## Calculated volume per atom and density for crystals of space group P6/mmm

The rows hold 11 crystals of space group P6/mmm. Their volume per atom and density are calculated values, obtained with PBE in VASP. Mean atomic masses follow from the formulas. They are not results of the calculations.

| crystal | volume per atom (Å³) | mean atomic mass (u) | density (g/cm³) |
|---|---|---|---|
| NbTe | 23.75 | 110.3 | 7.7 |
| KNi2 | 22.88 | 52.2 | 3.8 |
| Rb2Re | 31.12 | 119.0 | 6.4 |
| Mg3SnN2 | 14.30 | 36.6 | 4.3 |
| IrB6 | 8.83 | 36.7 | 6.9 |
| TiAl | 18.20 | 37.4 | 3.4 |
| Mg3NbO2 | 19.46 | 33.0 | 2.8 |
| La2ZrO3 | 28.57 | 69.5 | 4.0 |
| ScSi2O3 | 11.79 | 24.9 | 3.5 |
| YTl4P | 29.17 | 156.2 | 8.9 |
| MgB2Te4 | 24.01 | 79.5 | 5.5 |

The volume per atom ranges from 8.83 Å³ for IrB6 to 31.12 Å³ for Rb2Re. Volume per atom and mean atomic mass go together, as a rule. A larger volume per atom mostly comes with a higher mean atomic mass. Exceptions exist. Take Mg3NbO2: its volume per atom, 19.46 Å³, is larger than that of IrB6, 8.83 Å³. Yet its mean atomic mass, 33.0 u, is lower than that of IrB6, 36.7 u.